Debye temperature, formation energy and maximum zone-centre phonon frequency without LO shift of crystals of space group Cmcm

What follows is a table of Debye temperature, formation energy and maximum zone-centre phonon frequency without LO shift for 9 crystals of space group Cmcm, computed with MACE-MPA-0+D3(BJ) in MACE.

```
crystal  elastic Debye temperature (K)  formation energy (eV/atom)  max. phonon at Γ, no LO shift (cm⁻¹)
CsAgO                              131                     -0.8195                                   500
CuAgSe                             188                     -0.0175                                   239
LiAgS                              216                     -0.6919                                   391
SrAgPO4                            297                     -2.3691                                  1009
CdAgPO4                            326                     -1.6998                                  1006
MgAgPO4                            420                     -2.1905                                  1046
CaAgPO4                            422                     -2.4004                                  1028
SiPbO3                             435                     -2.0238                                   714
Y3NbO7                             564                     -3.4948                                   872
```

As a rough guide, the crystals whose Debye temperature is higher are mostly the ones whose formation energy is lower. The tendency does not hold for SiPbO3 and SrAgPO4. Although SiPbO3 has a higher Debye temperature (435 K against 297 K), its formation energy (-2.0238 eV/atom) is higher than that of SrAgPO4 (-2.3691 eV/atom). Y3NbO7 has the highest Debye temperature in the table, at 564 K. The lowest Debye temperature belongs to CsAgO, at 131 K. Take MgAgPO4 420 K, CaAgPO4 422 K, SrAgPO4 297 K. Only one element is replaced each time, by the next one down the same group, yet the Debye temperature goes up at some steps and down at others.